For 11 crystals that contain oxygen, the band gaps given here were computed at the LAK level using VASP 6.6.1. The crystal structures used here had previously been relaxed with r2SCAN. Unlike the other columns, the mean atomic mass is obtained from the formula rather than from the calculations.

| crystal | structure | mean atomic mass (u) | band gap (eV) |
|---|---|---|---|
| ZrHf3O8 | P-42m | 62.89 | 5.144 |
| ScBiO3 | R3c | 60.39 | 3.734 |
| Sr2TiSnO6 | P4/mmm | 43.78 | 3.463 |
| Nb2O5 | Pbam | 37.97 | 3.113 |
| HfAl2PbO6 | I-42m | 53.56 | 2.943 |
| TiSnO4 | Pmma | 38.43 | 2.655 |
| NaNbO3 | Cmcm | 32.78 | 2.408 |
| FeHO2 | Cmcm | 22.21 | 1.010 |
| NaLaHfNbO6 | F-43m | 52.93 | 0.000 |
| SrNbAl2O6 | I-42m | 33.05 | 0.000 |
| NbVO4 | I-4m2 | 34.64 | 0.000 |

In general, the band gap rises with the mean atomic mass, though not in every case. A case that does not fit is the comparison of NaLaHfNbO6 (mean atomic mass 52.93 u, band gap 0.000 eV) with Nb2O5 (mean atomic mass 37.97 u, band gap 3.113 eV), where the higher mean atomic mass is accompanied by a smaller band gap. Although their mean atomic masses are almost equal, at 32.78 u and 33.05 u, NaNbO3 and SrNbAl2O6 differ markedly in band gap: 2.408 eV against 0.000 eV.